This table collects the calculated distance to the site's neighbours and maximum gap near the Fermi level of 7 point defects in crystals that contain carbon. All values come from HSE06 calculations carried out in the unnamed plane-wave code.

```
crystal,crystal structure,defect,mean distance to neighbours (Å),max. gap near the Fermi level (eV)
Mg2C,antifluorite,6.25% Se,2.3965,0.79
ZnCN2,I-42d,"Ga-doped, cell of 48 atoms",2.1048,2.68
SiC,R3m,"Sn-doped, cell of 40 atoms",2.0671,2.68
Y2C3N6,C2/m,8.33% As,1.8000,3.05
Al4CO4,Cmc2_1,6.25% S,2.1935,3.29
Y2CN2O2,P6_3/mmc,"Si-doped, cell of 42 atoms",1.5661,3.29
LaCO,C2/m,"Y-doped, cell of 24 atoms",2.3079,4.45
```

Judged from this table, distance to the site's neighbours and maximum gap near the Fermi level are not related in any obvious manner. The mean maximum gap near the Fermi level is 3.68 eV for the 3 crystals that contain oxygen and 2.30 eV for the remainder. The values of maximum gap near the Fermi level span the interval between Mg2C with 6.25% Se, with 0.79 eV, and Y-doped LaCO, with 4.45 eV.